### Results for crystals of space group P4/mmm: Fermi velocity, formation energy and lattice parameter a

For 6 crystals of space group P4/mmm, the Fermi velocity, formation energy and lattice parameter a come from calculations with revPBE in VASP. The table collects them. Unlike the other columns, the mean atomic mass was not calculated. It is taken from the formula.

```
crystal  mean Fermi velocity (×10⁵ m/s)  formation energy (eV/atom)  mean atomic mass (u)  a (Å)
TaCo2Ir                             3.0                      −0.381                   123  3.775
TaCo2Rh                             2.9                      −0.324                   100  3.764
GaAuRu2                             3.1                       0.145                   117  3.049
GaAuRe2                             4.4                       0.521                   160  3.047
GaFe2Au                             2.8                       0.040                    95  2.772
GaAuMo2                             3.9                       0.168                   115  2.765
```

In general, a higher Fermi velocity goes with a higher mean atomic mass. GaAuMo2 and TaCo2Ir break the tendency. With 3.9 ×10⁵ m/s, GaAuMo2 has a higher Fermi velocity than TaCo2Ir, which has 3.0 ×10⁵ m/s. Yet the mean atomic mass of GaAuMo2, 115 u, is lower than that of TaCo2Ir, 123 u.